# Table of electron affinity, ionisation energy and band gap for films with (100) faces that contain oxygen

The following table gives the electron affinity, ionisation energy and band gap for 7 films with (100) faces that contain oxygen. The values are results of PBEsol calculations run in Quantum ESPRESSO 7.5. Prior to these calculations, the structures had been relaxed with PBE.

| crystal | crystal structure | film | electron affinity (eV) | ionisation energy (eV) | band gap (eV) |
|---|---|---|---|---|---|
| YTaO4(100) | I-4m2 | 8.0 Å | 3.1 | 6.630 | 3.55 |
| ZrO2(100) | Pca2_1 | 8.0 Å | 3.5 | 7.181 | 3.68 |
| HfO2(100) | P4_2/nmc | 3.6 Å | 2.3 | 6.242 | 3.99 |
| CdSO4(100) | Pmn2_1 | 13.2 Å | 5.0 | 7.614 | 2.66 |
| SiO2(100) | I4_1/amd | 7.1 Å | 2.9 | 7.213 | 4.28 |
| Hf2SO3(100) | – | 10 Å, S at the surface | 4.6 | 6.620 | 1.97 |
| LaNbSi2O8(100) | I-4m2 | 10.4 Å | 4.6 | 6.949 | 2.38 |

In general, the band gap is smaller where the electron affinity is larger. A counterexample is provided by CdSO4(100) and Hf2SO3(100). The former has the larger electron affinity, 5.0 eV as opposed to 4.6 eV, but the larger band gap, 2.66 eV as opposed to 1.97 eV. The electron affinity ranges from 2.3 eV for HfO2(100) to 5.0 eV for CdSO4(100).